**Computed lattice parameter b and volume per atom of crystals of space group P2/m that contain nitrogen**

The lattice parameter b and volume per atom of 12 crystals of space group P2/m that contain nitrogen were determined by PBEsol calculations in VASP 6.6.1 and are presented below.

```
crystal,b (Å),volume per atom (Å³)
Zr3Hf5N8,3.19,11.505
Hf3Ti5N8,3.07,10.123
Li4LaNbN4,3.30,11.089
HfTiN2,3.09,10.407
YSc4AlN6,3.17,11.323
Sc4Al3InN8,3.07,10.401
ZrNb7N8,3.11,10.659
Sc4Ga3InN8,3.11,10.917
ZrTa2NbN4,3.12,10.793
Ti3Nb5N8,3.05,10.054
Zr6HfVN8,3.19,11.387
YScN2,3.31,12.756
```

The lattice parameter b ranges from 3.05 Å for Ti3Nb5N8 to 3.31 Å for YScN2. The volume per atom generally follows the lattice parameter b, being larger in crystals whose lattice parameter b is larger. One departure from the trend concerns Li4LaNbN4 and Zr3Hf5N8: the lattice parameter b of Li4LaNbN4 is larger (3.30 Å versus 3.19 Å), yet its volume per atom (11.089 Å³) is smaller than that of Zr3Hf5N8 (11.505 Å³).